This entry collects 7 hydrogen interstitials in crystals that contain sulfur. For each one, the defect formation energy, density of states near the Fermi level and maximum shift of a host atom were calculated with r2SCAN+D3(BJ), and the runs were done in VASP.

```json
[
  {"crystal": "NbWMo2S8", "crystal structure": "Pmm2", "defect": "H interstitial, cell of 25 atoms", "defect formation energy (eV)": -0.228, "DOS within 0.4 eV of the Fermi level (states/eV per atom)": 0.18, "max. shift of a host atom (Å)": 0.04},
  {"crystal": "TaNbPdS6", "crystal structure": "Cm", "defect": "H interstitial, cell of 28 atoms", "defect formation energy (eV)": 0.097, "DOS within 0.4 eV of the Fermi level (states/eV per atom)": 0.15, "max. shift of a host atom (Å)": 0.09},
  {"crystal": "PtSnSe3S", "crystal structure": "P3m1", "defect": "H interstitial, cell of 25 atoms", "defect formation energy (eV)": 0.594, "DOS within 0.4 eV of the Fermi level (states/eV per atom)": 0.26, "max. shift of a host atom (Å)": 0.15},
  {"crystal": "Pt2Se3S", "crystal structure": "P3m1", "defect": "H interstitial, cell of 25 atoms", "defect formation energy (eV)": 0.697, "DOS within 0.4 eV of the Fermi level (states/eV per atom)": 0.18, "max. shift of a host atom (Å)": 0.47},
  {"crystal": "TaSnS4", "crystal structure": "P-3m1", "defect": "H interstitial, cell of 25 atoms", "defect formation energy (eV)": 0.840, "DOS within 0.4 eV of the Fermi level (states/eV per atom)": 0.24, "max. shift of a host atom (Å)": 0.21},
  {"crystal": "ZrHfTe2S2", "crystal structure": "Pm", "defect": "H interstitial, cell of 25 atoms", "defect formation energy (eV)": 0.989, "DOS within 0.4 eV of the Fermi level (states/eV per atom)": 0.25, "max. shift of a host atom (Å)": 0.14},
  {"crystal": "TiWMo2S8", "crystal structure": "P-6m2", "defect": "H interstitial, cell of 37 atoms", "defect formation energy (eV)": 1.500, "DOS within 0.4 eV of the Fermi level (states/eV per atom)": 0.28, "max. shift of a host atom (Å)": 0.08}
]
```

As a rough rule in this set, the higher the defect formation energy, the higher the density of states near the Fermi level, with some pairs breaking the pattern. The trend does not hold for the H interstitial in TaSnS4 compared with the H interstitial in PtSnSe3S. Although the H interstitial in TaSnS4 has the higher defect formation energy, 0.840 eV against 0.594 eV, its density of states near the Fermi level of 0.24 states/eV per atom is lower than the 0.26 states/eV per atom of the H interstitial in PtSnSe3S.